Calculated density of states near the Fermi level and change in volume per atom for point defects in crystals that contain silicon

What follows is a table of density of states near the Fermi level and change in volume per atom for 9 point defects in crystals that contain silicon, all of it calculated with r2SCAN in the unnamed plane-wave code.

```
crystal     crystal structure                      defect  DOS within 0.4 eV of the Fermi level (states/eV per atom)  change in volume (%)
Si3GeSn2C4               P3m1   B-doped, cell of 40 atoms                                                       0.05                   0.7
Si2GeSnC2                P3m1  Al-doped, cell of 36 atoms                                                       0.09                  -0.1
SiGeSn                   P3m1  Al-doped, cell of 24 atoms                                                       0.14                  -1.9
SiGeSn2                  P3m1  Bi-doped, cell of 32 atoms                                                       0.17                   1.2
CoNi2Si6                 Immm  Cu-doped, cell of 36 atoms                                                       0.19                   0.3
HfTi7Si8                   Pm  Zr-doped, cell of 32 atoms                                                       0.36                   1.3
CoSi2                fluorite                    6.25% Cd                                                       0.41                   3.3
HfNi2Si2               I4/mmm  In-doped, cell of 25 atoms                                                       0.55                   3.4
Cr3Si                   Pm-3n  Sb-doped, cell of 32 atoms                                                       0.70                   3.0
```

Crystals with a larger change in volume per atom mostly turn out to have a higher density of states near the Fermi level as well. B-doped Si3GeSn2C4 and Al-doped SiGeSn break the pattern. With 0.7 %, B-doped Si3GeSn2C4 has the larger change in volume per atom (against -1.9 % for Al-doped SiGeSn), while its density of states near the Fermi level of 0.05 states/eV per atom is lower than the 0.14 states/eV per atom of Al-doped SiGeSn. The largest change in volume per atom in the table belongs to In-doped HfNi2Si2, at 3.4 %, and the smallest to Al-doped SiGeSn, at -1.9 %.